## Crystals of 5 elements: shear modulus, formation energy and bulk modulus

Here are 11 crystals of 5 elements with their shear modulus, formation energy and bulk modulus. The values were calculated with PET-OMat-S, using UPET.

| crystal | structure | shear modulus (GPa) | formation energy (eV/atom) | bulk modulus (GPa) |
|---|---|---|---|---|
| ZnCd3PbTe4Se | C222 | 7 | -0.4137 | 34.0 |
| Zn3Cd3Te2Se2S2 | Pc | 20 | -0.5914 | 47.3 |
| AlGa3In2Sb4As2 | Cm | 26 | -0.1479 | 44.4 |
| Mg3ZnBe2Cd2S8 | P2 | 26 | -1.0199 | 63.2 |
| ZnBe2CdTeSe3 | Cm | 29 | -0.6140 | 55.6 |
| Al3Ga4InSbAs7 | Pm | 34 | -0.3170 | 57.5 |
| AlGa3SbAsP2 | Aem2 | 39 | -0.3428 | 62.6 |
| Li5MoAsPN | Pmmm | 55 | -0.5182 | 77.5 |
| Fe4NiPdPt2B4 | Amm2 | 57 | -0.1231 | 199.3 |
| Ti2NbVCr2N6 | P3m1 | 122 | -1.0631 | 254.9 |
| ZrHfNbCN2 | P4/mmm | 147 | -1.2948 | 249.3 |

There is a tendency for a higher shear modulus to go with a higher bulk modulus. It is a tendency, not a strict rule. The tendency does not hold for Al3Ga4InSbAs7 and Mg3ZnBe2Cd2S8. Although Al3Ga4InSbAs7 has a higher shear modulus (34 GPa against 26 GPa), its bulk modulus (57.5 GPa) is lower than that of Mg3ZnBe2Cd2S8 (63.2 GPa). If you separate out the 3 crystals that contain nitrogen, their mean shear modulus is 108 GPa, compared with 30 GPa for the rest.

Whether all of these crystals can be made is not something these calculations show. Some of them exist only on paper.